# Calculated density and mean nearest-neighbour distance of crystals of three elements

Using MACE, I obtained the density and mean nearest-neighbour distance of 18 crystals of three elements at the MACE-MPA-0 level. These calculated values are listed in the table. The mean atomic mass is given for reference and comes from the chemical formula, not from any calculation.

| crystal | density (g/cm³) | mean atomic mass (u) | mean nearest-neighbour distance (Å) |
|---|---|---|---|
| WSiO5 (Pm) | 4.914 | 42 | 1.762 |
| Mn2As2O7 (C2/m) | 4.203 | 34 | 1.798 |
| TaVO5 (Pmm2) | 5.515 | 45 | 1.827 |
| MoSi3C4 (P3m1) | 4.284 | 29 | 1.903 |
| GeFe2O4 (spinel) | 5.231 | 35 | 1.914 |
| MnGeO3 (R-3) | 5.264 | 35 | 1.952 |
| MgRuO3 (Pnma) | 5.569 | 35 | 2.006 |
| Ga3AsN2 (P3m1) | 5.761 | 52 | 2.056 |
| CoNi4Si10 (I4/mmm) | 4.769 | 38 | 2.338 |
| MnAl2Fe (P4/mmm) | 5.497 | 41 | 2.496 |
| AlInP2 (P-6m2) | 3.761 | 51 | 2.520 |
| Ta4NiRu (I422) | 14.937 | 147 | 2.624 |
| LiTiSe2 (P-3m1) | 4.743 | 53 | 2.635 |
| Ni2AuSn (Pm-3m) | 12.099 | 108 | 2.657 |
| MnGaPd2 (Heusler) | 9.367 | 84 | 2.688 |
| TaSiGe (I4mm) | 10.069 | 94 | 2.732 |
| CuAg5Sn2 (Pmm2) | 9.361 | 105 | 2.922 |
| LaPbBi2 (P4/mmm) | 10.038 | 191 | 3.498 |

At 14.937 g/cm³, the density of Ta4NiRu is the highest in the table. The lowest density, 3.761 g/cm³, belongs to AlInP2. As a rule, though not without exception, a crystal with a higher mean atomic mass also has a higher density here.

An exception is LiTiSe2: its mean atomic mass of 53 u is higher than that of MgRuO3 (35 u), but its density is lower, 4.743 g/cm³ compared with 5.569 g/cm³. Despite its heavier atoms, LiTiSe2 has the lower density, because its atoms take up more room than those of MgRuO3 (18.6 Å³ against 10.3 Å³ per atom). The comparison of AlInP2 with GeFe2O4 runs against the tendency too: the mean atomic mass is higher for AlInP2 (51 u) than for GeFe2O4 (35 u), but the density of AlInP2 (3.761 g/cm³) is lower than the 5.231 g/cm³ I calculate for GeFe2O4. Although its atoms are heavier, AlInP2 is the less dense of the two. The reason is that they take up more room, with a volume per atom of 22.5 Å³ against 11.3 Å³ for GeFe2O4.